**Computed lattice parameter c, refractive index and mean nearest-neighbour distance of crystals of space group Pbcn**

We run VASP 6.6.1 with PBE on 10 crystals of space group Pbcn and report their calculated lattice parameter c, refractive index and mean nearest-neighbour distance in the table.

\begin{tabular}{lrrr}
\hline
crystal & c (Å) & long-wavelength refractive index & mean nearest-neighbour distance (Å) \\
\hline
MgF2 & 5.1094 & 1.409 & 1.990 \\
ZnF2 & 5.2466 & 1.600 & 2.035 \\
CdF2 & 5.7575 & 1.609 & 2.235 \\
SiO2 & 4.5278 & 1.881 & 1.779 \\
MgH2 & 4.9191 & 2.005 & 1.914 \\
Y2O3 & 5.9027 & 2.072 & 2.242 \\
GeO2 & 4.8403 & 2.173 & 1.897 \\
Ga2O3 & 5.1915 & 2.185 & 1.965 \\
ZrO2 & 5.2748 & 2.254 & 2.056 \\
TiO2 & 4.9306 & 2.727 & 1.880 \\
\hline
\end{tabular}

- Where the lattice parameter c is larger, the mean nearest-neighbour distance is usually larger too.
- Ga2O3 and MgF2 run against this tendency: Ga2O3 has the larger lattice parameter c of the two (5.1915 Å against 5.1094 Å), yet its mean nearest-neighbour distance, 1.965 Å, is smaller than that of MgF2, 1.990 Å.
- The mean nearest-neighbour distance reaches its maximum for Y2O3 (2.242 Å) and its minimum for SiO2 (1.779 Å).